Calculated values of the ionisation energy, electron affinity and band gap are reported for 15 films with (010) faces. All calculations were performed with VASP at the r2SCAN level. Prior to these calculations, all structures were relaxed with PBEsol.

| crystal | crystal structure | film | ionisation energy (eV) | electron affinity (eV) | band gap (eV) |
|---|---|---|---|---|---|
| HfTiO4(010) | P2_1/m | 5.8 Å | 7.93 | 3.289 | 4.6 |
| Zn2CdHgS4(010) | Cm | 5.9 Å | 6.24 | 3.831 | 2.4 |
| SiGeN2O(010) | Cm | 6.0 Å | 6.86 | 4.460 | 2.4 |
| Ta2O5(010) | Cmmm | 6.5 Å | 5.87 | 3.494 | 2.4 |
| MgZn3O4(010) | Cm | 4.9 Å | 5.99 | 3.671 | 2.3 |
| Cd5Te4Se(010) | R3m | 9.1 Å | 5.59 | 3.749 | 1.8 |
| Bi2Sb2Te3S3(010) | Cm | 4.1 Å | 5.18 | 3.484 | 1.7 |
| As2Te2S(010) | Cm | 3.9 Å | 5.54 | 4.054 | 1.5 |
| Ge3Sn(010) | P2_1/m | 8.2 Å, H-capped | 4.82 | 3.434 | 1.4 |
| V2O5(010) | Pmmn | 17.3 Å | 6.92 | 5.616 | 1.3 |
| Ga3AsP2(010) | Imm2 | 17.5 Å | 5.33 | 4.196 | 1.1 |
| In3SbAsP(010) | Imm2 | 10.9 Å | 4.86 | 4.035 | 0.8 |
| NaCo2AgO4(010) | C2/m | 5.7 Å | 3.93 | 3.242 | 0.7 |
| PtI2(010) | P2_1/c | 12.8 Å | 5.65 | 5.071 | 0.6 |
| MgCd3S4(010) | P2_1/m | 9.5 Å | 5.04 | 4.689 | 0.3 |

With 4.6 eV, the band gap of HfTiO4(010) is the largest in the set. The smallest band gap, 0.3 eV, is calculated for MgCd3S4(010). In most cases, the band gap is larger where the ionisation energy is higher. One counterexample is found in PtI2(010), whose ionisation energy is higher than that of Ge3Sn(010) (5.65 eV against 4.82 eV) while its band gap is smaller (0.6 eV against 1.4 eV).